Values of mean nearest-neighbour distance and density calculated for crystals that contain zinc

We calculated the mean nearest-neighbour distance and density of 19 crystals that contain zinc with PET-OMAD-S in UPET and list the results below. The mean atomic mass is not a calculated result but follows directly from the chemical formula.

| crystal | mean nearest-neighbour distance (Å) | density (g/cm³) | mean atomic mass (u) |
|---|---|---|---|
| Zn3Ag3AsP2 (P-6) | 2.5796 | 7.27 | 73.0 |
| ZnHg2SeS2 (P1) | 2.4136 | 7.00 | 101.6 |
| Ba2ZnMoO6 (Fm-3m) | 2.1296 | 6.71 | 53.2 |
| MgZn2HgO4 (P3m1) | 1.9926 | 6.70 | 52.5 |
| NaLaZn2Ag2 (Cm) | 2.7785 | 6.57 | 84.7 |
| Zn4HgTe2SeS2 (R3m) | 2.4482 | 5.89 | 86.0 |
| ZnCdTe2 (Pmc2_1) | 2.6770 | 5.80 | 108.2 |
| Mg2ZnHgTe4 (Cm) | 2.7153 | 5.31 | 103.1 |
| Zn3HgS4 (Pm) | 2.3417 | 5.29 | 65.6 |
| Zn5TeSe3S (Imm2) | 2.4336 | 5.28 | 72.3 |
| Zn2AlAgSe4 (I-42m) | 2.4363 | 5.20 | 72.7 |
| ZnAl2Te4 (P-42m) | 2.6418 | 5.02 | 90.0 |
| Zn3TeS2 (I-4m2) | 2.3913 | 4.89 | 64.6 |
| Mg2Zn3O5 (Imm2) | 1.9715 | 4.55 | 32.5 |
| Mg2Zn3CdSe5S (P3m1) | 2.4779 | 4.53 | 65.3 |
| Zn2GaAgS4 (Pmn2_1) | 2.3138 | 4.52 | 54.6 |
| Zn3Be3Se2S4 (Cm) | 2.1679 | 4.01 | 42.4 |
| Mg3Zn4HgS8 (R3m) | 2.3555 | 3.89 | 49.5 |
| ZnCl2 (Pna2_1) | 2.2633 | 2.94 | 45.4 |

- Crystals with a larger mean nearest-neighbour distance tend to have a higher mean atomic mass as well.
- The trend does not hold for Zn3Ag3AsP2 relative to ZnHg2SeS2. The mean nearest-neighbour distance is larger for Zn3Ag3AsP2 (2.5796 Å) than for ZnHg2SeS2 (2.4136 Å), while the mean atomic mass is lower for Zn3Ag3AsP2 (73.0 u) than for ZnHg2SeS2 (101.6 u).
- The smallest mean nearest-neighbour distance, 1.9715 Å, belongs to Mg2Zn3O5, and the largest, 2.7785 Å, to NaLaZn2Ag2.
- ZnHg2SeS2 and Zn3TeS2 are almost alike in mean nearest-neighbour distance, at 2.4136 Å and 2.3913 Å, while their values of mean atomic mass, 101.6 u and 64.6 u, are well apart.

Not all of these crystals need be realizable, since calculations of this kind do not address synthesis, and some exist only on paper.